## Table of formation energy and mean nearest-neighbour distance for crystals that contain oxygen

Calculations with MACE-MPA-0 in MACE gave the formation energy and mean nearest-neighbour distance of the 13 crystals that contain oxygen listed here.

\begin{tabular}{lrrr}
\hline
crystal & structure & formation energy (eV/atom) & mean nearest-neighbour distance (Å) \\
\hline
Mg2Sc6O & Fm-3m & -0.67 & 2.46 \\
MgZn3O4 & Pm-3m & -1.79 & 2.16 \\
Y4Ti3SnO14 & R-3m & -3.29 & 2.05 \\
TaBiO4 & P2/c & -2.41 & 2.02 \\
NaNbO3 & R-3 & -2.59 & 2.02 \\
Lu4Al3GaO12 & R3 & -3.24 & 2.00 \\
NbGaO4 & P-4m2 & -2.30 & 1.94 \\
MgZnSiGeO6 & R3 & -2.28 & 1.86 \\
Cd2Ag2AsPO8 & Amm2 & -1.40 & 1.83 \\
Hf3SiGe2O12 & P2 & -2.81 & 1.77 \\
SiSnN2O & Cc & -1.00 & 1.75 \\
Si3SnO8 & P-4 & -2.58 & 1.66 \\
CaCdC2O6 & R-3 & -1.99 & 1.51 \\
\hline
\end{tabular}

Between the mean nearest-neighbour distance and the formation energy, the table revealed no consistent tendency. Divided into the 3 crystals that contain magnesium and the remaining ones, the table gave mean values of formation energy of −1.58 eV/atom and −2.36 eV/atom.